Point defects in crystals that contain arsenic compared by change in volume per atom, density of states near the Fermi level and distance to the site's neighbours

For 19 point defects in crystals that contain arsenic, the change in volume per atom, density of states near the Fermi level and distance to the site's neighbours were computed at the LDA level with CP2K 2026.2. The table gives the results.

| crystal | crystal structure | defect | change in volume (%) | DOS within 0.4 eV of the Fermi level (states/eV per atom) | mean distance to neighbours (Å) |
|---|---|---|---|---|---|
| In4Sb2AsP | Cm | 12.5% Si, +3% biaxial strain in the (001) plane | -1.596 | 0.126 | 2.59 |
| Al2Ga4As3N3 | P3m1 | In-doped, cell of 36 atoms | 1.310 | 0.097 | 2.27 |
| AlInSbAs | R3m | 14.3% Si | -0.392 | 0.429 | 2.66 |
| Ga4As3N | Cm | 8.33% Ge | -0.124 | 0.128 | 2.42 |
| CdSn2As2 | R-3m | 14.3% Mg | -0.075 | 0.297 | 2.84 |
| GaIn5As3N3 | P31m | 6.67% Ge | -0.347 | 0.208 | 2.46 |
| GaInSbAs | R3m | 14.3% Zn, +1.5% biaxial strain in the (0001) plane | 0.148 | 0.155 | 2.57 |
| B4AsN3 | P3m1 | 16.7% C | 9.220 | 0.079 | 1.58 |
| GaAl3As4 | C2/m | 6.25% Se, −1.2% biaxial strain in the (11-20) plane | 0.148 | 0.266 | 2.70 |
| In3AsPN | P3m1 | Se-doped, cell of 24 atoms | 1.472 | 0.119 | 2.65 |
| Sb2AsS2 | C2/m | Te-doped, cell of 30 atoms | 0.990 | 0.108 | 2.81 |
| Ga3Sb2As | P3m1 | Mg-doped, cell of 24 atoms | 0.897 | 0.142 | 2.62 |
| In3As2N | P3m1 | 12.5% S | -0.589 | 0.123 | 2.58 |
| Ga2In3Sb4As | R3m | 11.1% Pb | 0.943 | 0.130 | 2.84 |
| Y2AsBr3 | P4/mmm | Se-doped, cell of 24 atoms | -0.076 | 0.208 | 2.86 |
| B4AsPN2 | P1 | 25% C | 1.157 | 0.070 | 1.53 |
| GaIn2SbAs2 | P3m1 | Zn-doped, cell of 24 atoms | -1.057 | 0.124 | 2.49 |
| Al3Ga4BAs4N4 | P3m1 | Se-doped, cell of 32 atoms | 0.596 | 0.102 | 2.38 |
| BAsC2 | Pmm2 | 12.5% O, +1% biaxial strain in the (100) plane | 5.662 | 0.005 | 2.06 |

In most pairs of crystals, the one with the larger distance to the site's neighbours also has the higher density of states near the Fermi level. Te-doped Sb2AsS2 and GaIn5As3N3 with 6.67% Ge go against this tendency. Te-doped Sb2AsS2 has the larger distance to the site's neighbours (2.81 Å against 2.46 Å), yet its density of states near the Fermi level, 0.108 states/eV per atom, is lower than that of GaIn5As3N3 with 6.67% Ge, 0.208 states/eV per atom.